**The maximum gap near the Fermi level and change in volume per atom of point defects in crystals that contain silicon from calculation**

This table covers 18 point defects in crystals that contain silicon. For each of them it gives the maximum gap near the Fermi level and change in volume per atom. The values come from r2SCAN calculations run in the unnamed code.

```
crystal       crystal structure                      defect  max. gap near the Fermi level (eV)  change in volume (%)
Sr3SiO                     Pnma                     12.5% P                               0.749                   4.6
MgSiN2                   Pna2_1                    3.12% Se                               2.744                   2.9
MgSiO3                      R-3  Sn-doped, cell of 70 atoms                               3.889                   2.7
Si5GeN8                      Pm   S-doped, cell of 42 atoms                               3.686                   2.6
Si3GeO8                    C2/m                     4.17% F                               3.518                   2.4
SiO2                   P4_12_12                    12.5% Au                               2.805                   2.4
SiC                      P6_3mc                     3.12% P                               1.191                   1.9
TiSiN2O                      Cc  Ge-doped, cell of 30 atoms                               2.863                   1.5
ZnAl6SiN8                    Pm   O-doped, cell of 32 atoms                               3.785                   1.1
Na2La2Si3O10             I4/mmm                       10% F                               2.604                   1.0
Si7SnC8                     R3m                     3.12% B                               0.784                   0.7
BaCuSi2P3                P2_1/m  Al-doped, cell of 28 atoms                               0.495                   0.3
SiSn                   wurtzite   P-doped, cell of 36 atoms                               0.222                   0.2
ZrSiO4                 I4_1/amd                      25% Sc                               5.199                   0.0
CdCu2SiTe4                I-42m  Sb-doped, cell of 32 atoms                               0.578                  -0.1
Mg2Si              antifluorite  Cu-doped, cell of 48 atoms                               0.428                  -1.1
CdSiP2                    I-42d  Ni-doped, cell of 40 atoms                               0.960                  -2.3
Y2Si2O7                    C2/m  Sc-doped, cell of 33 atoms                               5.459                  -2.3
```

The maximum gaps near the Fermi level and the changes in volume per atom of these crystals appear unrelated.